**Ionisation energy and band gap for a set of sheets that contain selenium**

The table below lists the ionisation energy and band gap of 6 sheets that contain selenium, as calculated with PBEsol in Quantum ESPRESSO. Prior to these calculations, all structures were relaxed with PBE+D3(BJ).

| crystal | form | ionisation energy (eV) | band gap (eV) |
|---|---|---|---|
| MoSe2 | turned 180°, Se over Se | 5.3 | 1.4 |
| PtSe2 | single layer | 5.7 | 1.3 |
| WSe2 | 4 layers | 4.9 | 1.0 |
| ZrHf3Se4S4 | 2 layers | 5.7 | 0.6 |
| PtSnSe4 | 2 layers | 5.4 | 0.5 |
| As2Se3 | 3 layers | 5.1 | 0.4 |

No consistent connection is found between the band gap and the ionisation energy of the crystals listed.